Ionisation energy and band gap of films with (010) faces

This entry collects ionisation energy and band gap of 8 films with (010) faces. We calculated everything with PBE, using GPAW.

| crystal | crystal structure | film | ionisation energy (eV) | band gap (eV) |
|---|---|---|---|---|
| ZrGeO4(010) | Cmmm | 13.5 Å | 7.3 | 1.223 |
| HfTiO4(010) | P2_1/m | 5.5 Å | 7.3 | 3.617 |
| ScInS3(010) | Cm | 3.8 Å | 6.4 | 2.154 |
| BiSeCl(010) | Pnma | 6.2 Å | 5.8 | 1.493 |
| Al4As3P(010) | Cm | 4.0 Å | 5.7 | 2.011 |
| AlGa2Sb2As(010) | Imm2 | 4.3 Å | 4.9 | 1.080 |
| GaCuAsCl(010) | Cc | 7.9 Å | 4.9 | 1.157 |
| SiGe(010) | Pmm2 | 13.9 Å, H-capped | 4.5 | 0.953 |

On average, the ionisation energy is 5.2 eV for the 3 crystals that contain arsenic and 6.3 eV for the others. Ionisation energy and band gap tend to go up together here: where the ionisation energy is higher, the band gap is mostly larger as well. Not every pair follows it. For ZrGeO4(010) the ionisation energy is 7.3 eV and for Al4As3P(010) it is 5.7 eV, but the band gap of ZrGeO4(010) (1.223 eV) is smaller than that of Al4As3P(010) (2.011 eV).